Listed below are 10 crystals of space group P-1 together with their mean nearest-neighbour distance and maximum atomic spin moment. All values were calculated with r2SCAN using VASP 6.6.1.

\begin{tabular}{lrr}
\hline
crystal & mean nearest-neighbour distance (Å) & max. spin moment of an atom (μB) \\
\hline
MgZn2CoF8 & 1.9957 & 2.768 \\
V2HgP4O14 & 1.5887 & 1.839 \\
Mg2ZnNiF8 & 1.9826 & 1.768 \\
MnCuO2 & 1.8549 & 3.699 \\
HfTiTaRuO8 & 1.9815 & 0.830 \\
Mg4Zn2CoNiF16 & 1.9829 & 2.766 \\
CuWO4 & 1.8595 & 0.685 \\
BaFe2P2O8 & 1.7175 & 3.647 \\
Mg2ZnCoF8 & 1.9836 & 2.767 \\
Ba2LaRuO6 & 2.1603 & 2.099 \\
\hline
\end{tabular}

No clear relation between maximum atomic spin moment and mean nearest-neighbour distance is seen in this table. For Ba2LaRuO6, a mean nearest-neighbour distance of 2.1603 Å is calculated, which is the largest in the table. The smallest mean nearest-neighbour distance is that of V2HgP4O14, 1.5887 Å. It should be kept in mind that some of these crystals exist only on paper. Calculations of this kind do not establish whether they can be made.